### Formation energy, maximum zone-centre phonon frequency without LO shift and volume per atom of crystals of space group I4mm

Using MACE-MPA-0 in MACE, we computed the formation energy, maximum zone-centre phonon frequency without LO shift and volume per atom of 11 crystals of space group I4mm. The table summarizes what came out.

```
crystal,formation energy (eV/atom),"max. phonon at Γ, no LO shift (cm⁻¹)",volume per atom (Å³)
BaNi2BiAs,-0.464,213.7,22.965
KFe2BiAs,-0.067,230.3,22.593
NiCu3Ru,0.164,240.7,12.181
TaNbSe5,-0.274,272.5,40.505
SmNiPtSi2,-0.870,321.0,16.743
BaSrPtO4,-1.949,538.3,15.410
BaMgIrO4,-1.664,644.0,13.860
BaTiCuO4,-2.073,661.0,13.117
SrLaInO4,-2.648,666.0,15.649
SrScGaO4,-2.654,720.5,12.661
TaSbO5,-2.079,951.0,18.970
```

The highest maximum zone-centre phonon frequency without LO shift in the table belongs to TaSbO5, and the lowest maximum zone-centre phonon frequency without LO shift belongs to BaNi2BiAs. In most rows, a higher maximum zone-centre phonon frequency without LO shift is paired with a lower formation energy. Treat this as a tendency, not a rule. A counterexample: NiCu3Ru (maximum zone-centre phonon frequency without LO shift 240.7 cm⁻¹, formation energy 0.164 eV/atom) and BaNi2BiAs (maximum zone-centre phonon frequency without LO shift 213.7 cm⁻¹, formation energy −0.464 eV/atom). The maximum zone-centre phonon frequency without LO shift of NiCu3Ru is higher, yet its formation energy is higher. The mean maximum zone-centre phonon frequency without LO shift is 696.8 cm⁻¹ among the 6 crystals that contain oxygen and 255.6 cm⁻¹ among those that do not.